## Density and volume per atom of selected crystals of the Cu3Au type

The table below lists density and volume per atom for 12 crystals of the Cu3Au type, calculated with PBEsol in VASP. The mean atomic mass is not a calculated result. It follows directly from the formula.

| crystal | density (g/cm³) | mean atomic mass (u) | volume per atom (Å³) |
|---|---|---|---|
| Ca3Mg | 1.70 | 36.1 | 35.31 |
| Sc3Al | 3.20 | 40.5 | 20.97 |
| AlNi3 | 7.73 | 50.8 | 10.90 |
| AlCu3 | 7.52 | 54.4 | 12.02 |
| Mn3Cu | 9.00 | 57.1 | 10.53 |
| Mn3Sb | 8.96 | 71.6 | 13.28 |
| Cu3Pd | 10.09 | 74.3 | 12.22 |
| Ti3Ta | 7.97 | 81.1 | 16.91 |
| Pd3B | 10.71 | 82.5 | 12.80 |
| TiRh3 | 10.80 | 89.1 | 13.71 |
| GaAg3 | 9.93 | 98.3 | 16.45 |
| CdAg3 | 10.46 | 109.0 | 17.30 |

- Density and volume per atom show no clear relation in this table.
- For reference: density = mean atomic mass / volume per atom. In u and Å³, the factor 1.6605 converts the result to g/cm³.
- The largest volume per atom in the table belongs to Ca3Mg (35.31 Å³), the smallest to Mn3Cu (10.53 Å³).
- Splitting the table, the 3 crystals that contain copper average 11.59 Å³ in volume per atom, against 17.51 Å³ for all others.